**Longitudinal speed of sound, maximum zone-centre phonon frequency without LO shift, minimum optical phonon frequency and Poisson's ratio across crystals that contain tantalum**

Here you will find 13 crystals that contain tantalum, each with its longitudinal speed of sound, maximum zone-centre phonon frequency without LO shift, minimum optical phonon frequency and Poisson's ratio as calculated in MACE at the MACE-MPA-0 level.

```
crystal     structure  longitudinal speed of sound (km/s)  max. phonon at Γ, no LO shift (cm⁻¹)  min. optical phonon at Γ (cm⁻¹)  Poisson's ratio
TaIrWMo         F-43m                                4.43                                   186                              109             0.43
HfTaNbRu3        P4mm                                4.32                                   177                               50             0.39
Ta5NbN3            Cm                                5.57                                   576                               98             0.34
TaWMo2           P2/m                                5.79                                   225                              137             0.34
HfTaSiC           R3m                                4.54                                   459                               96             0.33
TaCoSi2Ge2        R3m                                5.25                                   409                               94             0.33
TaSi3Ge2C2         Cm                                5.19                                   695                               74             0.32
HfTaC            P3m1                                4.51                                   474                              104             0.32
Ta2Co9Mo          R3m                                5.74                                   271                               85             0.30
Sr3Ta2SnO9     P4/mmm                                5.74                                   621                               32             0.28
TiTaWC3          Imm2                                7.13                                   638                               80             0.26
TaNbVC3          I4mm                                7.83                                   706                              127             0.25
HfTaC2           P2/m                                6.89                                   681                              102             0.22
```

Sorting the crystals by longitudinal speed of sound does not bring any clear order into the minimum optical phonon frequency. On average, the minimum optical phonon frequency comes to 110 cm⁻¹ for the 3 crystals that contain molybdenum and to 86 cm⁻¹ for the remaining ones.